We list 10 crystals of space group P3m1 in the table below. Each row shows the effective hole mass and band gap of one crystal. These values were computed with r2SCAN+SOC in the unnamed code.

```
crystal      hole mass (mₑ)  band gap (eV)
ZnCdHgSe3               0.1          0.315
B3SbAsP                 0.2          0.522
BeCdHgSe3               0.2          0.554
MgPb5Te3Se3             0.5          0.562
MgCdHgSe3               0.2          0.570
MgCd5Te3Se3             0.2          0.601
Al3SbAsP                0.3          0.634
Ga5In3N8                0.5          0.741
ScIn2BN4                0.5          0.949
Si5SnC6                 0.7          1.236
```

The table shows a tendency. The band gap mostly grows with the effective hole mass. MgPb5Te3Se3 and MgCd5Te3Se3 form an exception. MgPb5Te3Se3 has the larger effective hole mass of the two, with 0.5 mₑ against 0.2 mₑ. Its band gap, however, is smaller, with 0.562 eV against 0.601 eV. No crystal in the table has a band gap above that of Si5SnC6, which is 1.236 eV. None has a band gap below that of ZnCdHgSe3, which is 0.315 eV. Of the crystals in the table, 5 contain selenium. For these, the band gap averages 0.520 eV. For the rest, it averages 0.816 eV.